Crystals of space group P6/mmm: maximum zone-centre phonon frequency without LO shift, Fermi velocity and density of states near the Fermi level

The 11 crystals of space group P6/mmm in the table come with their maximum zone-centre phonon frequency without LO shift, Fermi velocity and density of states near the Fermi level. These are PBE results from VASP. The column for mean atomic mass comes from the formula alone.

| crystal | mean atomic mass (u) | max. phonon at Γ, no LO shift (cm⁻¹) | mean Fermi velocity (×10⁵ m/s) | DOS within 0.2 eV of the Fermi level (states/eV per atom) |
|---|---|---|---|---|
| PrHg2 | 180.70 | 114.12 | 1.596 | 1.91 |
| In | 114.82 | 90.25 | 10.921 | 0.51 |
| HgBi2 | 206.18 | 81.89 | 9.548 | 0.50 |
| TlBi2 | 207.45 | 71.32 | 10.180 | 0.49 |
| Cd | 112.41 | 108.77 | 12.779 | 0.41 |
| NbB2 | 38.18 | 778.62 | 7.993 | 0.35 |
| NaHg2 | 141.39 | 109.49 | 9.480 | 0.34 |
| Ag2Hg | 138.78 | 134.37 | 11.875 | 0.32 |
| SrAu2 | 160.52 | 114.78 | 8.113 | 0.32 |
| ScB2 | 22.19 | 740.56 | 5.974 | 0.31 |
| NaAg2 | 79.58 | 162.45 | 12.468 | 0.26 |

In this table, the mean atomic mass tends to drop as the maximum zone-centre phonon frequency without LO shift rises. PrHg2 breaks the pattern when set beside In. Its maximum zone-centre phonon frequency without LO shift is higher (114.12 cm⁻¹ against 90.25 cm⁻¹). Its mean atomic mass, however, is higher (180.70 u against 114.82 u). The maximum zone-centre phonon frequency without LO shift ranges from 71.32 cm⁻¹ for TlBi2 to 778.62 cm⁻¹ for NbB2.